The table below lists mean nearest-neighbour distance and energy above the bulk for 17 sheets that contain germanium, calculated with LDA in CP2K 2026.2.

| crystal | form | mean nearest-neighbour distance (Å) | energy above the bulk (J/m²) |
|---|---|---|---|
| ZnSiGe2Te2 | 2 layers | 2.461 | 0.5 |
| GePbTeC | 3 layers | 2.244 | 0.4 |
| GeSb2Te4 | 2 layers | 2.949 | 0.4 |
| GeSb2Se4 | single layer | 2.746 | 0.4 |
| GeBi2Te2S2 | single layer | 2.837 | 0.3 |
| InGeSbTe4 | single layer | 2.918 | 0.3 |
| ScGeSbTe4 | single layer | 2.892 | 0.2 |
| GeSn3Se8 | single layer | 2.610 | 0.2 |
| Tl2GePbTe2 | single layer | 2.760 | 0.2 |
| GeSeS | 2 layers | 2.449 | 0.2 |
| GeC | 3 layers | 1.830 | 0.2 |
| GeSnSe2S2 | single layer | 2.492 | 0.2 |
| GaTlGe2Te2 | 2 layers | 2.572 | 0.2 |
| GaGeTe | single layer | 2.482 | 0.2 |
| GeBi2I2 | single layer | 3.027 | 0.2 |
| GeTe | 2 layers | 2.741 | 0.1 |
| LaYGeI2 | 2 layers | 3.021 | 0.1 |

Of all entries, GeBi2I2 shows the largest mean nearest-neighbour distance and GeC the smallest: 3.027 Å against 1.830 Å. No clear link between mean nearest-neighbour distance and energy above the bulk appears in these data. The mean nearest-neighbour distance of GeSb2Se4 is 2.746 Å, close to 2.760 Å for Tl2GePbTe2. Their energy above the bulk values, 0.4 J/m² and 0.2 J/m², are clearly apart.